### Computed elastic constant C33, Poisson's ratio, transverse speed of sound and maximum zone-centre phonon frequency without LO shift across a set of crystals that contain zinc

The table below lists the elastic constant C33, Poisson's ratio, transverse speed of sound and maximum zone-centre phonon frequency without LO shift of 10 crystals that contain zinc, all calculated with SevenNet-l3i5+D3(BJ) in SevenNet.

| crystal | structure | C33 (GPa) | Poisson's ratio | transverse speed of sound (km/s) | max. phonon at Γ, no LO shift (cm⁻¹) |
|---|---|---|---|---|---|
| Sc3Zn2AlO8 | R-3m | 272.81 | 0.302 | 4.055 | 632.9 |
| HfZn2SiO6 | R3 | 281.64 | 0.305 | 3.699 | 772.3 |
| HfTiZn2O6 | R3 | 247.39 | 0.335 | 3.194 | 748.3 |
| ZnS | P6_3mc | 135.15 | 0.330 | 2.653 | 328.3 |
| ZnO | wurtzite | 199.26 | 0.376 | 2.586 | 526.6 |
| Zn4SiSnO8 | I-4 | 143.64 | 0.372 | 2.455 | 836.3 |
| ZnGaTlO4 | R3m | 219.80 | 0.369 | 2.359 | 580.1 |
| Zn5TeSe2S2 | I-4m2 | 88.65 | 0.352 | 2.107 | 295.7 |
| ZnCd3Te2Se2 | P3m1 | 76.36 | 0.378 | 1.472 | 191.6 |
| ZnHgSe2 | P6_3mc | 99.20 | 0.373 | 1.464 | 207.5 |

Of all entries, ZnCd3Te2Se2 has the lowest maximum zone-centre phonon frequency without LO shift at 191.6 cm⁻¹, whereas Zn4SiSnO8 reaches 836.3 cm⁻¹, the highest maximum zone-centre phonon frequency without LO shift listed. Moving to entries with a higher elastic constant C33, one usually finds that the maximum zone-centre phonon frequency without LO shift is higher as well. Compared with Zn4SiSnO8, Sc3Zn2AlO8 has a higher elastic constant C33 (272.81 GPa vs. 143.64 GPa) and still a lower maximum zone-centre phonon frequency without LO shift (632.9 cm⁻¹ vs. 836.3 cm⁻¹), contrary to the trend. Splitting the table into the 6 crystals that contain oxygen and the rest gives mean values of maximum zone-centre phonon frequency without LO shift of 682.8 cm⁻¹ and 255.8 cm⁻¹, respectively.